Crystals that contain lead and their effective hole mass, minimum direct gap and volume per atom

This table holds the effective hole mass, minimum direct gap and volume per atom of 11 crystals that contain lead. The numbers come from r2SCAN calculations run in the unnamed code.

| crystal | structure | hole mass (mₑ) | minimum direct gap (eV) | volume per atom (Å³) |
|---|---|---|---|---|
| In2Pb3O6 | I4/mmm | 1.38 | 1.627 | 16.03 |
| Cd2PbSe3 | P3m1 | 1.00 | 1.386 | 32.06 |
| Li2Ta2PbO7 | I4/mmm | 0.99 | 3.351 | 11.88 |
| WPb3BrClO5 | Cmcm | 0.83 | 2.986 | 19.11 |
| ZnPbSe2 | Pmn2_1 | 0.71 | 1.921 | 28.46 |
| PbSb2O6 | P-31m | 0.68 | 2.997 | 14.72 |
| ScPb2SbO6 | Amm2 | 0.67 | 1.744 | 13.55 |
| Zr3SnPb2O9 | P-3m1 | 0.53 | 2.644 | 14.49 |
| Ti2Pb3O7 | I4/mmm | 0.48 | 2.192 | 13.30 |
| ZnPbTe2 | R3m | 0.42 | 1.621 | 36.87 |
| Zn5PbTe5S | P3m1 | 0.35 | 0.888 | 29.35 |

Li2Ta2PbO7 has the smallest volume per atom of all entries. ZnPbTe2 has the largest volume per atom. Compare the volume per atom and minimum direct gap columns. Mostly, where the volume per atom is larger, the minimum direct gap is smaller. Not all crystals follow it. WPb3BrClO5 has a larger volume per atom than ScPb2SbO6, 19.11 Å³ versus 13.55 Å³. Its minimum direct gap, however, is larger: 2.986 eV versus 1.744 eV.